Using Quantum ESPRESSO at the PBEsol level, the formation energies were computed for 15 crystals of space group I-42m, and the table below reports them. No calculation is needed for the mean atomic mass, since it follows from the formula alone.

| crystal | formation energy (eV/atom) | mean atomic mass (u) |
|---|---|---|
| NaLaGe2O6 | −2.2065 | 40 |
| ZrNb3O8 | −2.6991 | 41 |
| SrCaSn2O6 | −2.3056 | 46 |
| GeSn3O8 | −1.6286 | 46 |
| NaLaSn2O6 | −2.1705 | 50 |
| Zn2InCuS4 | −0.6675 | 55 |
| ZrHf2NbO8 | −3.2588 | 56 |
| RbLaSn2O6 | −2.1487 | 56 |
| Zr3HfS8 | −1.4187 | 59 |
| NaLaPb2O6 | −1.6238 | 67 |
| Cu2ZnSnSe4 | −0.3595 | 78 |
| SrCdPb2S6 | −0.4365 | 81 |
| In2CdSe4 | −0.5342 | 94 |
| LiZr4CuSb6 | −0.5464 | 97 |
| CdCu2GeTe4 | −0.1123 | 103 |

As a broad tendency, the crystals with a higher mean atomic mass are also the ones with a higher formation energy, though not in every case. Not every pair fits the tendency. The mean atomic mass of ZrHf2NbO8 (56 u) is higher than that of GeSn3O8 (46 u), but the formation energy of ZrHf2NbO8, −3.2588 eV/atom, is lower than the −1.6286 eV/atom found for GeSn3O8. Likewise, LiZr4CuSb6 has a higher mean atomic mass than Cu2ZnSnSe4 (97 u against 78 u), and still the formation energy of LiZr4CuSb6 is lower, with −0.5464 eV/atom compared with −0.3595 eV/atom.